### Calculated density, shear modulus and elastic constant C13 of crystals of four elements

The following table summarises the density, shear modulus and elastic constant C13 of 7 crystals of four elements, each calculated with PET-OMat-S as implemented in UPET.

\begin{tabular}{lrrr}
\hline
crystal & density (g/cm³) & shear modulus (GPa) & C13 (GPa) \\
\hline
Mg4PbAs2P2 (P4/mmm) & 3.74 & 14.90 & 16.6 \\
CdSnSbP (R3m) & 5.09 & 16.81 & 16.2 \\
SiGeSn2Pb2 (P3m1) & 6.18 & 17.08 & 24.0 \\
SrTiNi2Bi2 (R3m) & 8.05 & 33.17 & 38.8 \\
Sr2VGaO6 (P4/mmm) & 5.42 & 89.01 & 95.4 \\
Nb3Co3Si2Ge (P-6) & 7.79 & 90.81 & 159.4 \\
Zr2Ti2CN3 (R3m) & 6.21 & 145.86 & 157.1 \\
\hline
\end{tabular}

Looking down the table, one sees that the density mostly follows the elastic constant C13: crystals with a higher elastic constant C13 usually have a higher density. A comparison of Zr2Ti2CN3 with SrTiNi2Bi2 runs against this tendency: Zr2Ti2CN3 has a higher elastic constant C13 (157.1 GPa against 38.8 GPa), and yet its density, 6.21 g/cm³, is lower than the 8.05 g/cm³ of SrTiNi2Bi2. The density is highest for SrTiNi2Bi2 (8.05 g/cm³) and lowest for Mg4PbAs2P2 (3.74 g/cm³).